# Net spin moments per atom for a set of crystals that contain iron

In this exercise we work with 12 crystals that contain iron, whose net spin moments per atom were computed at the LAK level in VASP. Keep in mind that the mean atomic mass follows from the formula alone.

| crystal | structure | net moment per atom (μB) | mean atomic mass (u) |
|---|---|---|---|
| Fe3Pd2Pt | P4/mmm | 1.78 | 95.9 |
| FePd3 | Cu3Au type | 1.08 | 93.8 |
| Fe3Co2Pt | P4/mmm | 2.22 | 80.1 |
| FeNi | CsCl type | 1.93 | 57.3 |
| Fe2Ni | antifluorite | 2.29 | 56.8 |
| Sr2FeBiO6 | Fm-3m | 0.50 | 53.6 |
| Sr2HfFeO6 | Fm-3m | 0.20 | 50.6 |
| Sr2LuFeO6 | Fm-3m | 0.30 | 50.2 |
| Sr2FeSnO6 | Fm-3m | 0.40 | 44.6 |
| Fe3GeC2 | P6_3/mmc | 0.58 | 44.0 |
| Sr2YFeO6 | Fm-3m | 0.30 | 41.6 |
| NaMnFeO4 | Imma | 0.29 | 28.3 |

Reading down the column, Fe2Ni has the largest net spin moment per atom, 2.29 μB, and Sr2HfFeO6 the smallest, 0.20 μB. Next, set net spin moment per atom against mean atomic mass. On the whole, the crystals with a larger net spin moment per atom are those with a higher mean atomic mass. Compare Fe2Ni with Fe3Pd2Pt. With 2.29 μB against 1.78 μB, Fe2Ni has the larger net spin moment per atom, and still its mean atomic mass is lower: 56.8 u against 95.9 u.